## Volume per atom and density of crystals of three elements from calculation

The following table reports calculated volume per atom and density for 9 crystals of three elements, obtained with r2SCAN in GPAW. Unlike the other columns, the mean atomic mass does not result from the calculations and is obtained from the formula alone.

| crystal | volume per atom (Å³) | mean atomic mass (u) | density (g/cm³) |
|---|---|---|---|
| TaVW2 (Pmmm) | 15.8 | 149.9 | 15.734 |
| LuTaN2 (P6_3/mmc) | 11.6 | 96.0 | 13.768 |
| TaCo6W (Fm-3m) | 11.5 | 89.8 | 12.934 |
| TiTa3C4 (Cmmm) | 10.9 | 79.8 | 12.159 |
| TaNbP2 (Pc) | 15.9 | 84.0 | 8.781 |
| Nb3Al3C5 (P6_3/mmc) | 11.2 | 38.2 | 5.654 |
| ZnGeO3 (R-3c) | 11.1 | 37.2 | 5.582 |
| Si5Ge4C5 (Cm) | 13.7 | 35.1 | 4.243 |
| Si2GeC (P3m1) | 15.3 | 35.2 | 3.815 |

The highest density in the table belongs to TaVW2 (15.734 g/cm³) and the lowest density to Si2GeC (3.815 g/cm³). In general, the mean atomic mass increases with the density, so that a higher density mostly goes along with a higher mean atomic mass. Comparing TiTa3C4 and TaNbP2 shows a deviation from this behaviour, since TiTa3C4 combines a higher density (12.159 g/cm³ against 8.781 g/cm³) with a mean atomic mass that is lower (79.8 u against 84.0 u). The lower density of TaNbP2 despite its heavier atoms follows from the room they occupy: the volume per atom is 15.9 Å³, against 10.9 Å³ for TiTa3C4. As density equals the mean atomic mass divided by the volume per atom, the larger volume outweighs the larger mass.